# How crystals of two elements compare in transverse speed of sound, elastic constant C11 and entropy at 298 K

For 14 crystals of two elements, we calculate the transverse speed of sound, elastic constant C11 and entropy at 298 K with PET-OMAD-S, running the calculations in UPET, and collect the results in the table below.

| crystal | transverse speed of sound (km/s) | C11 (GPa) | entropy at 298 K (J/(K·mol of atoms)) |
|---|---|---|---|
| Be5Co (F-43m) | 5.657 | 284.8 | 13 |
| Mg2Si (antifluorite) | 4.508 | 107.3 | 26 |
| ZrN (rock salt) | 4.251 | 530.4 | 19 |
| ZrB (rock salt) | 3.715 | 336.4 | 20 |
| AlNi (CsCl type) | 3.186 | 187.7 | 26 |
| TiCu (P4/nmm) | 3.045 | 176.9 | 30 |
| AlIr (CsCl type) | 2.888 | 349.6 | 27 |
| ZrRu (CsCl type) | 2.854 | 331.9 | 32 |
| MgAg (CsCl type) | 2.089 | 80.3 | 38 |
| SnAs (rock salt) | 2.062 | 134.7 | 44 |
| YIn (CsCl type) | 1.854 | 68.6 | 44 |
| PtSi2 (fluorite) | 1.641 | 175.5 | 27 |
| CdS (NiAs type) | 1.621 | 103.9 | 39 |
| TlBr (rock salt) | 1.000 | 49.3 | 62 |

Crystals with a higher transverse speed of sound mostly have a lower entropy at 298 K. Compare MgAg with PtSi2. The transverse speed of sound is higher for MgAg, 2.089 km/s against 1.641 km/s, and still the entropy at 298 K of MgAg is higher: 38 J/(K·mol of atoms) against 27 J/(K·mol of atoms). No crystal here has a transverse speed of sound above that of Be5Co, 5.657 km/s, and none falls below that of TlBr, 1.000 km/s.